## Band gaps calculated for crystals of space group R32 that contain oxygen

We report here the band gaps of 9 crystals of space group R32 that contain oxygen, as calculated at the r2SCAN+rVV10 level in VASP 6.6.1. The structures were not relaxed in this step but had already been optimised with r2SCAN. Mean atomic masses were computed from the chemical formulae and do not depend on the calculations.

| crystal | mean atomic mass (u) | band gap (eV) |
|---|---|---|
| Ag3BO3 | 54.63 | 0.00 |
| ZnSnO3 | 46.42 | 1.75 |
| ScInO3 | 41.55 | 3.46 |
| ScAlO3 | 23.99 | 4.94 |
| MgSnO3 | 38.20 | 3.00 |
| GaAg3O3 | 63.05 | 0.00 |
| AlAg3O3 | 56.94 | 0.00 |
| ScGaO3 | 32.54 | 4.52 |
| CdSnO3 | 55.82 | 1.05 |

The series ScAlO3 4.94 eV, ScGaO3 4.52 eV, ScInO3 3.46 eV differs only in one element, taken successively down a group, and the band gap falls monotonically along it. The band gap broadly decreases as the mean atomic mass increases across the table. The comparison of ScInO3 with MgSnO3 runs counter to this trend. Although ScInO3 has the higher mean atomic mass of the two (41.55 u against 38.20 u), its band gap is larger (3.46 eV against 3.00 eV). The 3 crystals that contain scandium have a mean band gap of 4.31 eV, compared with 0.97 eV for the remainder.